**Density, mean nearest-neighbour distance and density of states near the Fermi level for a set of crystals that contain nickel**

This entry records calculated density, mean nearest-neighbour distance and density of states near the Fermi level for 10 crystals that contain nickel. All values were obtained with PBE as implemented in VASP 6.6.1.

```
crystal       structure  density (g/cm³)  mean nearest-neighbour distance (Å)  DOS within 0.2 eV of the Fermi level (states/eV per atom)
Ni3Pd5             Cmm2           10.615                                 2.62                                                       1.62
LuNi4Sn           F-43m           10.212                                 2.62                                                       0.89
Al3NiCuIr          P4mm            8.382                                 2.55                                                       0.24
FeNi3              R-3m            8.673                                 2.50                                                       1.22
TiNi4W            F-43m           10.388                                 2.50                                                       1.32
Fe2CoNi              Cm            8.393                                 2.48                                                       0.90
CrFeNi2            P4mm            8.417                                 2.46                                                       1.04
AlNiCu     half-Heusler            5.708                                 2.42                                                       0.50
In2Ni3S2           R-3m            6.708                                 2.33                                                       0.49
Sc2Ni3S2           R-3m            5.137                                 2.32                                                       0.47
```

A larger mean nearest-neighbour distance generally goes together with a higher density in this table. The tendency does not hold for Al3NiCuIr and CrFeNi2. Although the mean nearest-neighbour distance of Al3NiCuIr is larger (2.55 Å, compared with 2.46 Å), its density of 8.382 g/cm³ is lower than the 8.417 g/cm³ of CrFeNi2.